# Shear modulus and bulk modulus for a set of crystals that contain hafnium

The table lists the shear modulus and bulk modulus of 15 crystals that contain hafnium, calculated with MACE-MPA-0+D3(BJ) in MACE. Values of the mean atomic mass follow from the composition and were not obtained from the calculations.

```
crystal,shear modulus (GPa),bulk modulus (GPa),mean atomic mass (u)
HfSi2GeO8 (P-1),149.08,253,36.27
Hf2SiGeO8 (I-4),101.78,234,48.81
Zr2HfSiO8 (I-4),32.06,214,43.08
HfGeO4 (P-42_1m),101.64,198,52.52
Zr2HfSiO8 (C222),48.44,183,43.08
KLaHfSnO6 (P4/mmm),88.65,165,57.12
ZrHfO4 (I-4m2),35.68,163,55.62
Ba2Zr3HfSn2O12 (Cm),67.50,143,57.81
HfZnO3 (R3c),78.67,126,58.37
HfGeO4 (P2_1/m),42.21,91,52.52
HfPtS4 (P2/m),23.04,50,83.64
Zr2Hf3S10 (C2/m),25.24,47,69.23
ZrHf2TiS8 (P2/m),26.04,45,62.71
HfSnSe2S2 (Pm),18.32,33,86.54
ZrHfBr8 (P2),7.12,11,90.89
```

The shear modulus is highest for HfSi2GeO8 (149.08 GPa) and lowest for ZrHfBr8 (7.12 GPa). There is a tendency for the shear modulus to be higher in crystals whose bulk modulus is higher. One exception is Zr2HfSiO8 (I-4). Its bulk modulus is higher than that of HfZnO3 (214 GPa against 126 GPa), but its shear modulus, 32.06 GPa, is lower than that of HfZnO3, 78.67 GPa. The mean shear modulus is 98.68 GPa for the 4 crystals that contain germanium and 40.98 GPa for all other crystals in the table.